**A survey of crystals of four elements: computed mean nearest-neighbour distance and transverse speed of sound**

For 10 crystals of four elements, the mean nearest-neighbour distance and transverse speed of sound listed in the table are results of calculations carried out with UPET 0.3.1 at the PET-OMat-S level.

| crystal | structure | mean nearest-neighbour distance (Å) | transverse speed of sound (km/s) |
|---|---|---|---|
| Cs7K5In2As6 | Pm | 3.169 | 1.1 |
| NaLaW2Se8 | I-4 | 2.475 | 1.3 |
| TiSnPbC | P3m1 | 2.281 | 2.0 |
| ZrCo2SnH6 | Amm2 | 1.733 | 2.2 |
| MnFeCo3Pt3 | P4mm | 2.541 | 2.5 |
| LuY3Ni4Sb4 | P-43m | 2.731 | 2.8 |
| Hf2NbVO8 | Cmm2 | 2.032 | 3.4 |
| Ba2TaFeO6 | P4/mmm | 2.169 | 3.6 |
| CrWMo2N4 | P-3m1 | 2.140 | 4.3 |
| TaWMo2Si8 | Cmm2 | 2.627 | 4.4 |

The transverse speed of sound spans the range from 1.1 km/s for Cs7K5In2As6 to 4.4 km/s for TaWMo2Si8. The transverse speeds of sound do not follow the mean nearest-neighbour distances in any recognisable way across these crystals.